Calculated density of states near the Fermi level, net spin moment per atom and degree of spin polarisation near the Fermi level for crystals that contain phosphorus

Calculated density of states near the Fermi level, net spin moment per atom and degree of spin polarisation near the Fermi level for 7 crystals that contain phosphorus (LDA, SIESTA 5.4.2). Structures were relaxed beforehand with PBEsol. Unlike the other columns, the mean atomic mass follows from the formula alone.

| crystal | structure | DOS within 0.2 eV of the Fermi level (states/eV per atom) | net moment per atom (μB) | degree of spin polarisation (%) | mean atomic mass (u) |
|---|---|---|---|---|---|
| CsMn2P2 | I4/mmm | 0.74 | 0.7 | 64.50 | 60.9 |
| Ti3Mn3InP | Amm2 | 0.80 | 0.1 | 7.54 | 56.8 |
| Mn3Ni2AgP3 | Amm2 | 0.63 | 0.7 | 38.41 | 53.7 |
| CaCo2AsP | I4mm | 0.65 | 0.2 | 16.46 | 52.8 |
| CaMn2AsP | I4mm | 0.70 | 0.6 | 32.74 | 51.2 |
| Mn3P4 | Immm | 0.60 | 0.5 | 0.76 | 41.2 |
| Mn2PF | R-3m | 0.82 | 1.7 | 35.73 | 40.0 |

On the whole, crystals with a higher degree of spin polarisation near the Fermi level also have a larger net spin moment per atom, though not without exception. Compare CsMn2P2 with Mn2PF: CsMn2P2 has the higher degree of spin polarisation near the Fermi level (64.50 % against 35.73 %) but the smaller net spin moment per atom (0.7 μB against 1.7 μB).